# Worked example: the maximum gap near the Fermi level, outward shift of the neighbours and defect formation energy of point defects in crystals that contain magnesium

For 11 point defects in crystals that contain magnesium, the maximum gap near the Fermi level, outward shift of the neighbours and defect formation energy were computed with r2SCAN+D3(BJ)-ATM. The program used was the unnamed code. The table summarises the results.

```
crystal	crystal structure	defect	max. gap near the Fermi level (eV)	mean outward shift of neighbours (Å)	defect formation energy (eV)
Mg2BiSb3O12	Cmm2	O vacancy (site 2 of 6), cell of 35 atoms	0.597	0.02	4.1
MgBe2As2	P-3m1	Be vacancy, cell of 44 atoms	0.782	0.03	1.4
MgTe	rock salt	Mg vacancy, cell of 53 atoms	1.110	0.06	1.3
Mg2Zn4Te5Se	P3m1	Te vacancy (site 4 of 5), cell of 35 atoms	1.408	-0.13	3.6
MgCdSeS	P3m1	Se-on-S antisite, cell of 36 atoms	2.021	0.09	0.4
Mg2ZnCdO4	Pmm2	O vacancy (site 1 of 4), cell of 31 atoms	2.029	-0.02	5.2
MgGa2GeN4	I-4	Ge-on-Ga antisite (site 1 of 2), cell of 40 atoms	2.373	-0.06	2.5
Mg2ZnO3	P-3m1	O vacancy (next to 3 Mg and 3 Zn), cell of 23 atoms	2.451	-0.04	5.9
Mg5Zn2O7	C2/m	O vacancy (next to 3 Mg and 3 Zn), cell of 55 atoms	2.909	-0.06	5.8
Sr2MgWO6	I4/m	Mg vacancy, cell of 39 atoms	3.435	0.06	10.2
MgSiO3	R3c	Mg vacancy, cell of 39 atoms	6.104	0.09	9.1
```

Among these crystals, the maximum gap near the Fermi level is largest for the Mg vacancy in MgSiO3 and smallest for the O vacancy in Mg2BiSb3O12, with values of 6.104 eV and 0.597 eV respectively. There is a general tendency for the defect formation energy to be higher where the maximum gap near the Fermi level is larger. The tendency does not hold for every pair. Compare the Se-on-S antisite in MgCdSeS and the O vacancy in Mg2BiSb3O12: the Se-on-S antisite in MgCdSeS has the larger maximum gap near the Fermi level (2.021 eV against 0.597 eV), while its defect formation energy is lower (0.4 eV against 4.1 eV). Compare the Se-on-S antisite in MgCdSeS with the O vacancy in Mg2ZnCdO4. With a maximum gap near the Fermi level of 2.021 eV and 2.029 eV respectively, they are very close in this respect, whereas the defect formation energy is 0.4 eV for the Se-on-S antisite in MgCdSeS and 5.2 eV for the O vacancy in Mg2ZnCdO4. The defect energies below are for neutral defects, with atoms exchanged with the pure elements.